Listed below are 10 aluminium vacancies in crystals that contain nitrogen together with their defect formation energy and gap between filled and empty levels. These values were obtained from PBE calculations in VASP.

```
crystal     crystal structure                                                                               defect  defect formation energy (eV)  gap between filled and empty levels (eV)
Al6P5N                   P31m                                           Al vacancy (site 1 of 3), cell of 35 atoms                         4.543                                      0.00
Al5InN6                    Cm                                           Al vacancy (site 5 of 5), cell of 35 atoms                         8.807                                      0.00
Al4PN3                     Pm  Al vacancy (site 1 of 4), +1.5% biaxial strain in the (001) plane, cell of 31 atoms                         2.957                                      0.00
Al3GaB2N6                  Cm                                           Al vacancy (site 2 of 3), cell of 35 atoms                         7.483                                      0.00
Al3Ga2InN6                 Cm                                           Al vacancy (site 3 of 3), cell of 35 atoms                         8.777                                      0.02
YSc2Al3N6                  Cm                                           Al vacancy (6-fold site), cell of 23 atoms                         5.235                                      0.22
Al6PN5                     Cm                                           Al vacancy (site 2 of 6), cell of 35 atoms                         1.907                                      0.24
AlBN2                      Cm  Al vacancy (5-fold site), −0.5% biaxial strain in the (001) plane, cell of 31 atoms                         5.370                                      0.26
AlN                  wurtzite                                                         Al vacancy, cell of 35 atoms                         9.095                                      0.35
Al6GaBN8                P-42m                                           Al vacancy (site 3 of 3), cell of 31 atoms                         6.327                                      0.50
```

Comparing gap between filled and empty levels with defect formation energy across the table does not reveal a consistent trend.

All defects considered are neutral. Their energies are given for atoms exchanged with the pure elements.